## Calculated longitudinal speed of sound, volume per atom, density and Debye temperature of crystals that contain hafnium

In a series of Quantum ESPRESSO 7.5 calculations with PBEsol, the longitudinal speed of sound, volume per atom, density and Debye temperature were determined for 11 crystals that contain hafnium, and the table summarizes the outcome.

| crystal | structure | longitudinal speed of sound (km/s) | volume per atom (Å³) | density (g/cm³) | elastic Debye temperature (K) |
|---|---|---|---|---|---|
| HfS2 | Fd-3m | 3.8 | 22.3 | 6.0 | 265.1 |
| HfIrSb | half-Heusler | 4.5 | 20.6 | 13.2 | 290.0 |
| Hf2SiGeS2 | P-4m2 | 5.6 | 16.5 | 8.7 | 429.6 |
| HfIr2 | cubic Laves | 5.0 | 16.3 | 19.1 | 355.0 |
| HfBe | CsCl type | 4.6 | 14.8 | 10.5 | 356.0 |
| HfGeO3 | R3m | 5.2 | 14.0 | 7.1 | 360.3 |
| HfSiC2 | P6_3mc | 5.8 | 13.0 | 7.4 | 396.0 |
| HfSiC2 | P-4m2 | 5.5 | 12.9 | 7.4 | 322.4 |
| Hf4C3N | Pm-3m | 6.4 | 12.0 | 13.2 | 567.0 |
| HfNbC2 | P4/mmm | 7.3 | 11.6 | 10.6 | 642.5 |
| HfTa3CN3 | Pm-3m | 6.2 | 10.8 | 14.9 | 512.5 |

At the upper end of the Debye temperature values stands HfNbC2 with 642.5 K, and at the lower end stands HfS2 with 265.1 K. Crystals with a higher longitudinal speed of sound tend to have a higher Debye temperature as well, although the trend is not strict. One pair that departs from this trend is HfSiC2 (P-4m2) and HfBe. Although the longitudinal speed of sound of HfSiC2 (P-4m2) is higher (5.5 km/s compared with 4.6 km/s), its Debye temperature of 322.4 K is lower than the 356.0 K found for HfBe. Averaged over the 5 crystals that contain carbon, the Debye temperature comes to 488.1 K, compared with 342.7 K for the others.